Listed below are 15 crystals of space group Cmc2_1. Their volume per atom, band gap and formation energy were calculated in VASP with LDA.

| crystal | volume per atom (Å³) | band gap (eV) | formation energy (eV/atom) |
|---|---|---|---|
| CsHgSbSe2S | 29.08 | 0.91 | -0.5583 |
| LaTaO4 | 13.17 | 3.26 | -3.6253 |
| TiNbMn3Fe | 12.03 | 0.00 | -0.2955 |
| CsHgSbS3 | 27.37 | 1.17 | -0.6209 |
| LuTaO4 | 12.65 | 3.43 | -3.5175 |
| Si2Ge3Sn | 23.09 | 0.15 | 0.0422 |
| Si2N2O | 11.83 | 4.95 | -1.9909 |
| LiSi2N3 | 9.53 | 4.97 | -1.4865 |
| LaSbO4 | 13.26 | 2.43 | -2.7449 |
| CsHgSbSe3 | 29.75 | 0.81 | -0.5414 |
| Na2SiO3 | 12.30 | 4.00 | -2.6503 |
| WP2 | 14.37 | 0.00 | -0.5004 |
| Na2GeO3 | 13.20 | 3.11 | -2.0663 |
| K2Se3 | 27.34 | 0.65 | -0.8278 |
| TiNbMn2Fe2 | 11.92 | 0.00 | -0.3211 |

Formation energy tends to fall as band gap rises in this table. Against the trend, LiSi2N3 has a larger band gap than LaTaO4, 4.97 eV against 3.26 eV, while its formation energy of -1.4865 eV/atom is higher than the -3.6253 eV/atom of LaTaO4. Si2Ge3Sn tops the table in formation energy with 0.0422 eV/atom, and LaTaO4 comes last with -3.6253 eV/atom. LDA band gaps typically fall short of measured ones. LDA generally yields volumes a little smaller than measured ones, and densities correspondingly a little too high.